Calculated band gap and mean nearest-neighbour distance for crystals of space group Ima2

The table lists the band gap and mean nearest-neighbour distance of 10 crystals of space group Ima2, calculated with LDA in SIESTA. Of the quantities shown, the mean atomic mass is the one set by the formula alone.

| crystal | mean atomic mass (u) | band gap (eV) | mean nearest-neighbour distance (Å) |
|---|---|---|---|
| Cs2CoAsI | 105 | 0.0 | 2.80 |
| Cs2NiAsI | 105 | 0.0 | 2.82 |
| NbCoMo | 83 | 0.0 | 2.49 |
| AlIn3SbAsP2 | 79 | 0.2 | 2.50 |
| TiCoMo | 68 | 0.0 | 2.45 |
| Ga2PN | 46 | 0.0 | 2.06 |
| HfSiO4 | 45 | 5.1 | 1.71 |
| Ca2In2O5 | 43 | 1.1 | 2.11 |
| Mg2SeS | 40 | 2.7 | 2.47 |
| SiGeO4 | 27 | 4.1 | 1.65 |

In most pairs, the crystal with the higher mean atomic mass has the smaller band gap. AlIn3SbAsP2 and Ga2PN run against this tendency: AlIn3SbAsP2 has the higher mean atomic mass (79 u against 46 u), yet its band gap is larger, 0.2 eV against 0.0 eV. HfSiO4 and Mg2SeS form a further exception. The mean atomic mass of HfSiO4, 45 u, is higher than the 40 u of Mg2SeS, but its band gap, 5.1 eV, is larger than the 2.7 eV of Mg2SeS. Calculations with LDA usually underestimate band gaps relative to measurement.